Crystals of two elements: calculated degree of spin polarisation near the Fermi level and volume per atom

The values in the table were obtained from PBEsol calculations in the unnamed plane-wave code and cover the degree of spin polarisation near the Fermi level and volume per atom of 10 crystals of two elements.

```json
[
  {"crystal": "V2O3", "structure": "R-3c", "degree of spin polarisation (%)": 11.77, "volume per atom (Å³)": 9.4},
  {"crystal": "Co3Se4", "structure": "C2/m", "degree of spin polarisation (%)": 16.56, "volume per atom (Å³)": 15.3},
  {"crystal": "Mn3Fe", "structure": "Cu3Au type", "degree of spin polarisation (%)": 21.71, "volume per atom (Å³)": 10.3},
  {"crystal": "MoO2", "structure": "rutile", "degree of spin polarisation (%)": 28.84, "volume per atom (Å³)": 11.2},
  {"crystal": "FeNi", "structure": "P4/mmm", "degree of spin polarisation (%)": 28.96, "volume per atom (Å³)": 10.8},
  {"crystal": "MnB", "structure": "Pnma", "degree of spin polarisation (%)": 34.54, "volume per atom (Å³)": 8.1},
  {"crystal": "NiCu", "structure": "CsCl type", "degree of spin polarisation (%)": 66.48, "volume per atom (Å³)": 10.8},
  {"crystal": "FeTe", "structure": "rock salt", "degree of spin polarisation (%)": 77.45, "volume per atom (Å³)": 18.9},
  {"crystal": "FeB", "structure": "Pnma", "degree of spin polarisation (%)": 80.24, "volume per atom (Å³)": 7.7},
  {"crystal": "Co4N", "structure": "Pm-3m", "degree of spin polarisation (%)": 81.98, "volume per atom (Å³)": 9.9}
]
```

The values did not reveal any clear link between the volume per atom and the degree of spin polarisation near the Fermi level. The degree of spin polarisation near the Fermi level ranged from 11.77 % for V2O3 to 81.98 % for Co4N, so these two crystals had the lowest and the highest degree of spin polarisation near the Fermi level in the set.